## Aluminium-doped crystals that contain silicon and their substitution energy and density of states near the Fermi level

For this table we took 14 aluminium-doped crystals that contain silicon and ran PBEsol calculations in GPAW to get their substitution energy and density of states near the Fermi level.

| crystal | crystal structure | defect | substitution energy (eV) | DOS within 0.4 eV of the Fermi level (states/eV per atom) |
|---|---|---|---|---|
| SiGe3Sn2 | P3m1 | Al-doped, cell of 24 atoms | 0.1 | 0.15 |
| HfVSi | P4/nmm | Al-doped, cell of 24 atoms | 1.8 | 0.52 |
| Ti3TaSi4 | Pmmm | Al-doped, cell of 32 atoms | 0.4 | 0.58 |
| Cr3Si | Pm-3n | Al-doped, cell of 32 atoms | 1.3 | 0.68 |
| Si7Ge | R3 | Al-doped, −1.5% biaxial strain in the (0001) plane, cell of 32 atoms | 0.2 | 0.15 |
| CoNiSi4 | Pmmn | Al-doped, cell of 24 atoms | 0.0 | 0.23 |
| TaSiAs | P4/nmm | Al-doped, cell of 24 atoms | 0.6 | 0.24 |
| Pd2Si | P-62m | Al-doped, cell of 27 atoms | 0.2 | 0.26 |
| LaSi | Pnma | Al-doped, cell of 32 atoms | 0.8 | 0.82 |
| Si3Ge3Sn2 | Cm | Al-doped, cell of 32 atoms | 0.1 | 0.12 |
| SiGe2Sn | R3m | Al-doped, cell of 28 atoms | 0.0 | 0.12 |
| Ti3SiC2 | P6_3/mmc | Al-doped, cell of 48 atoms | 0.5 | 0.29 |
| CoNi3Si8 | Pm-3m | Al-doped, cell of 24 atoms | 3.3 | 0.29 |
| PdPt3Si2Ge2 | Pm | Al-doped, cell of 32 atoms | -0.7 | 0.25 |

The 5 crystals that contain germanium had a mean density of states near the Fermi level of 0.16 states/eV per atom, compared with 0.43 states/eV per atom for the others. We saw substitution energy follow density of states near the Fermi level in the main, so that a higher density of states near the Fermi level usually went with a higher substitution energy. Al-doped PdPt3Si2Ge2 and Al-doped SiGe3Sn2 were among the cases that broke the trend. With 0.25 states/eV per atom, Al-doped PdPt3Si2Ge2 had a density of states near the Fermi level that was higher than the 0.15 states/eV per atom of Al-doped SiGe3Sn2, and still its substitution energy of -0.7 eV was lower than the 0.1 eV of Al-doped SiGe3Sn2.